Calculated density and volume per atom of crystals with the rock-salt structure that contain arsenic

For 7 crystals with the rock-salt structure that contain arsenic, the density and volume per atom were calculated with SevenNet-0, using SevenNet, and are listed below. The mean atomic mass follows from the chemical formula and is not a result of the calculations.

```
crystal  density (g/cm³)  mean atomic mass (u)  volume per atom (Å³)
AlAs                 4.6                  51.0                 18.57
GaAs                 6.2                  72.3                 19.22
InAs                 6.6                  94.9                 23.81
ErAs                 8.4                 121.1                 24.05
SnAs                 6.5                  96.8                 24.75
GdAs                 7.5                 116.1                 25.62
LaAs                 6.0                 106.9                 29.50
```

The mean atomic mass and the volume per atom tend to rise together: where the mean atomic mass is higher, the volume per atom is mostly larger as well. ErAs and LaAs depart from this tendency. The mean atomic mass of ErAs is higher (121.1 u against 106.9 u), but its volume per atom is smaller (24.05 Å³ against 29.50 Å³).